**Computed maximum shift of a host atom, outward shift of the neighbours and defect formation energy for gallium vacancies**

The following table gives calculated values of maximum shift of a host atom, outward shift of the neighbours and defect formation energy for 6 gallium vacancies. The calculations were carried out in GPAW 26.7.0 at the PBE level.

```
crystal     crystal structure                                                defect  max. shift of a host atom (Å)  mean outward shift of neighbours (Å)  defect formation energy (eV)
LiGaS2                    R3m                          Ga vacancy, cell of 27 atoms                            0.4                                   0.1                          4.32
GaAs                     Pa-3                          Ga vacancy, cell of 31 atoms                            0.4                                   0.0                          1.82
GaBAs2                    R3m                          Ga vacancy, cell of 27 atoms                            0.4                                  −0.3                          1.32
ZnGa2Te4                  I-4            Ga vacancy (site 1 of 2), cell of 34 atoms                            0.2                                  −0.2                          2.82
Ga2SbAs                  P3m1  Ga vacancy (next to 1 As and 3 Sb), cell of 35 atoms                            0.4                                  −0.4                          1.72
AlGa2SbAs2               Imm2           Ga vacancy (next to 4 As), cell of 29 atoms                            0.2                                  −0.2                          3.13
```

The calculated outward shift of the neighbours reaches its largest value for the Ga vacancy in LiGaS2, namely 0.1 Å, and its smallest for the Ga vacancy in Ga2SbAs, namely −0.4 Å. As a rule, though not without exceptions, the crystals with a larger outward shift of the neighbours are also those with a higher defect formation energy. One pair that departs from this trend is the Ga vacancy in GaAs and the Ga vacancy in AlGa2SbAs2. Although the outward shift of the neighbours of the Ga vacancy in GaAs is larger (0.0 Å compared with −0.2 Å), its defect formation energy of 1.82 eV is lower than the 3.13 eV found for the Ga vacancy in AlGa2SbAs2.

Each defect is taken as neutral, and its energy is counted for atoms exchanged with the pure elements.